Calculated minimum direct gap and formation energy for crystals of space group P4mm

Below are the minimum direct gap and formation energy of 12 crystals of space group P4mm, all calculated with PBE using CP2K.

```
crystal,minimum direct gap (eV),formation energy (eV/atom)
ZrPbSe3,1.181,-0.86
ZrPbS3,1.779,-1.06
CsTlBrCl,2.983,-1.50
BaZrSnPbO6,2.361,-2.27
Ti2SnPbO6,2.190,-2.29
NaNbAl2O6,0.523,-2.32
KLaTaBiO6,1.658,-2.38
HfTi2Pb3O9,2.523,-2.40
Sr2ZrPbO6,1.030,-2.42
BaZrHfPbO6,3.553,-2.95
CaTiO3,2.893,-3.11
Ba3HfTi2O9,2.072,-3.20
```

The formation energy does not follow the minimum direct gap in any clear way here.